The table lists 9 silicon vacancies. For each one it gives the outward shift of the neighbours and maximum shift of a host atom. All values were calculated with SevenNet-0 in SevenNet 0.13.0.

| crystal | crystal structure | defect | mean outward shift of neighbours (Å) | max. shift of a host atom (Å) |
|---|---|---|---|---|
| Mg2Si | antifluorite | Si vacancy, cell of 47 atoms | -0.03 | 0.0 |
| CoSi | P2_13 | Si vacancy, cell of 31 atoms | -0.01 | 0.1 |
| CoNiSi4 | R-3m | Si vacancy (10-fold site), cell of 23 atoms | 0.00 | 0.1 |
| CoNi2Si6 | P-3m1 | Si vacancy (next to 1 Co and 3 Ni), cell of 35 atoms | 0.12 | 0.2 |
| Si3N4 | I-43d | Si vacancy, cell of 27 atoms | 0.16 | 0.2 |
| CrSi2 | P6_222 | Si vacancy, cell of 26 atoms | -0.04 | 0.2 |
| Co2Ni2Si7Ge | Fmm2 | Si vacancy (site 3 of 5), cell of 23 atoms | -0.02 | 0.3 |
| HfSi3O8 | P2 | Si vacancy (site 1 of 3), cell of 23 atoms | 0.16 | 0.3 |
| GaCuSiSe4 | I-4 | Si vacancy, cell of 34 atoms | -0.46 | 0.8 |

Outward shift of the neighbours and maximum shift of a host atom seem unrelated in this set of crystals. Neither follows the other in a clear way.